Computed ionisation energy, electron affinity and band gap of selected films that contain oxygen

Listed here are 11 films that contain oxygen with their ionisation energy, electron affinity and band gap. The values were calculated with PBEsol, using GPAW 26.7.0. The crystal structures had previously been relaxed with PBE.

| crystal | crystal structure | film | ionisation energy (eV) | electron affinity (eV) | band gap (eV) |
|---|---|---|---|---|---|
| CsClO3(100) | Pmn2_1 | 16.4 Å | 6.3 | 1.0 | 5.2 |
| SiO2(0001) | P3_221 | 9.2 Å | 8.4 | 4.8 | 3.6 |
| ZrO2(100) | P4_2/nmc | 7.2 Å | 6.1 | 2.6 | 3.5 |
| GeO2(001) | Pbcn | 4.8 Å | 7.7 | 4.9 | 2.8 |
| HfTiO4(100) | P-42_1m | 7.1 Å | 7.6 | 5.2 | 2.4 |
| MgO(110) | rock salt | 16.5 Å | 4.7 | 2.7 | 2.1 |
| GaInO3(0001) | R-3 | 19.1 Å | 6.2 | 4.8 | 1.5 |
| TiO2(001) | I4_1/amd | 9.7 Å | 6.3 | 4.8 | 1.5 |
| Cs2O(11-20) | R-3m | 10.6 Å | 2.1 | 1.5 | 0.6 |
| SrCuO2(001) | Cmcm | 8.0 Å | 4.0 | 3.5 | 0.5 |
| Cu2O(111) | Pn-3m | 12.4 Å | 4.5 | 4.0 | 0.4 |

As a rule, though not without exceptions, the crystals whose band gap is larger also have the higher ionisation energy. One exception is CsClO3(100): its band gap of 5.2 eV is larger than the 2.8 eV of GeO2(001), but its ionisation energy, 6.3 eV, is lower than that of GeO2(001), 7.7 eV. In this table the highest ionisation energy belongs to SiO2(0001) (8.4 eV) and the lowest to Cs2O(11-20) (2.1 eV).